## Distance to the site's neighbours and change in volume per atom across point defects in crystals that contain bismuth

This covers 8 point defects in crystals that contain bismuth. For each one the table gives distance to the site's neighbours and change in volume per atom, calculated with r2SCAN in VASP 6.6.1.

| crystal | crystal structure | defect | mean distance to neighbours (Å) | change in volume (%) |
|---|---|---|---|---|
| LiBi | P4/mmm | Ag-doped, cell of 32 atoms | 3.1568 | −1.374 |
| Bi5Sb3 | R3m | 20% Sn | 2.9782 | −1.917 |
| PtBi2 | P31m | 16.7% Pb | 2.7997 | −0.461 |
| Y2NiPdBi2 | R3m | Co-doped, cell of 24 atoms | 2.7936 | −0.110 |
| CaBi2O4 | Imma | Sb-doped, cell of 28 atoms | 2.1983 | −0.479 |
| K2NbBiO6 | Fm-3m | Mo-doped, cell of 40 atoms | 1.9645 | 1.161 |
| Bi2SeO2 | I4/mmm | Ta-doped, cell of 25 atoms | 1.9436 | 4.670 |
| KRu2BiO6 | Imm2 | 16.7% N | 1.7814 | 0.401 |

Crystals with a larger distance to the site's neighbours mostly have a smaller change in volume per atom. It's a tendency, not a rule. It doesn't hold for every pair. Ag-doped LiBi has a distance to the site's neighbours of 3.1568 Å and Bi5Sb3 with 20% Sn one of 2.9782 Å. Still, the change in volume per atom of Ag-doped LiBi (−1.374 %) is larger than that of Bi5Sb3 with 20% Sn (−1.917 %). Of these crystals, 4 contain oxygen. Their mean distance to the site's neighbours is 1.9720 Å, against 2.9321 Å for the rest.